**The change in volume per atom and distance to the site's neighbours of point defects in crystals that contain gallium**

The following table gathers the change in volume per atom and distance to the site's neighbours of 13 point defects in crystals that contain gallium. All values come from calculations with PET-OMat-S+D3(BJ), carried out in UPET.

| crystal | crystal structure | defect | change in volume (%) | mean distance to neighbours (Å) |
|---|---|---|---|---|
| Ga2SeS | P-6m2 | Cl-doped, cell of 32 atoms | 1.230 | 2.5450 |
| GaInSe2 | P3m1 | Fe-doped, cell of 32 atoms | −0.468 | 2.4617 |
| Al3GaO6 | R3 | 8.33% Si | −1.197 | 1.8290 |
| Ga2In2TeSe3 | P3m1 | 25% Ge, −3% biaxial strain in the (0001) plane | −0.171 | 2.7372 |
| AlGaAsP | Fmm2 | 25% Ni | −2.488 | 2.2802 |
| Ga3InSe3S | P3m1 | Sb-doped, cell of 32 atoms | 1.137 | 2.6025 |
| Al2Ga4SbAs5 | P3m1 | 12.5% Be | −1.413 | 2.2979 |
| Ga3InSeS3 | P3m1 | Bi-doped, cell of 32 atoms | 2.186 | 2.7149 |
| GaN | wurtzite | 2.78% Re | 0.587 | 1.9787 |
| Ga2AsP | Pmn2_1 | C-doped, cell of 32 atoms | −3.133 | 2.0229 |
| Ga2In4Sb3P3 | P3m1 | 16.7% Ti | 0.029 | 2.5040 |
| GaAgTe2 | I-42d | Sn-doped, cell of 32 atoms | 1.798 | 2.8487 |
| GaInS2 | P-6m2 | 6.25% P | −0.047 | 2.3460 |

The table suggests that the change in volume per atom generally follows the distance to the site's neighbours: crystals whose distance to the site's neighbours is larger mostly have a change in volume per atom that is larger too. The tendency does not hold for Fe-doped GaInSe2 and GaN with 2.78% Re. With a larger distance to the site's neighbours (2.4617 Å against 1.9787 Å), Fe-doped GaInSe2 still has a smaller change in volume per atom (−0.468 % against 0.587 %).